Computed minimum direct gaps across crystals of four elements

The table lists minimum direct gaps for 21 crystals of four elements, calculated with r2SCAN+D4 in VASP 6.6.1. Structure relaxation precedes these calculations and uses PBE+D3(BJ). The formula alone fixes the mean atomic mass, so no calculation enters that column.

\begin{tabular}{lrr}
\hline
crystal & mean atomic mass (u) & minimum direct gap (eV) \\
\hline
NaSbBr2Cl2 (Pm) & 62.6 & 2.42 \\
Rb2Na2Br2O (I4/mmm) & 56.1 & 1.36 \\
InSb3Te3Se3 (Cm) & 110.0 & 0.51 \\
Cs2Na2Br2O (I4/mmm) & 69.7 & 1.30 \\
Ga3InTe2Se2 (P3m1) & 92.1 & 0.72 \\
BiSbTe2Se (P2\_1/m) & 133.0 & 0.49 \\
CuAuICl (Pmm2) & 105.7 & 0.48 \\
Sb2TeSeS (R3m) & 96.4 & 0.63 \\
Bi2Sb4Te3Se6 (C2/m) & 117.4 & 0.42 \\
In4TeSe2S (P3m1) & 97.1 & 0.63 \\
Al2GaBN4 (P-6m2) & 23.8 & 2.08 \\
GaIn3Se3S (Cm) & 85.4 & 0.90 \\
GaBiTeSe2 (R3m) & 112.8 & 0.82 \\
In4TeSe2S (R3m) & 97.1 & 0.62 \\
CuSbBr2F2 (Pmn2\_1) & 63.9 & 1.07 \\
Bi2Sb2Te3Se3 (Cm) & 128.1 & 0.39 \\
K2Na2Br2O (I4/mmm) & 42.9 & 1.62 \\
LiInI2Br2 (P2/m) & 89.2 & 2.03 \\
BiSbSe2I2 (Pmn2\_1) & 123.7 & 1.68 \\
Cd2AsPTe6 (Cm) & 109.6 & 0.45 \\
BiSb3Te3Se3 (R3m) & 119.4 & 0.19 \\
\hline
\end{tabular}

The minimum direct gap ranges from 0.19 eV for BiSb3Te3Se3 to 2.42 eV for NaSbBr2Cl2. Sorting by mean atomic mass roughly reverses the order by minimum direct gap: the higher the mean atomic mass, the smaller the minimum direct gap, on the whole. Not every pair follows the rule. The mean atomic mass of BiSbSe2I2 is higher than that of Sb2TeSeS, 123.7 u against 96.4 u, yet its minimum direct gap, 1.68 eV, is larger than that of Sb2TeSeS, 0.63 eV. Down one group, the minimum direct gap falls at each step: K2Na2Br2O 1.62 eV, Rb2Na2Br2O 1.36 eV, Cs2Na2Br2O 1.30 eV. The mean minimum direct gap is 0.53 eV for the 11 crystals that contain tellurium and 1.49 eV for all others.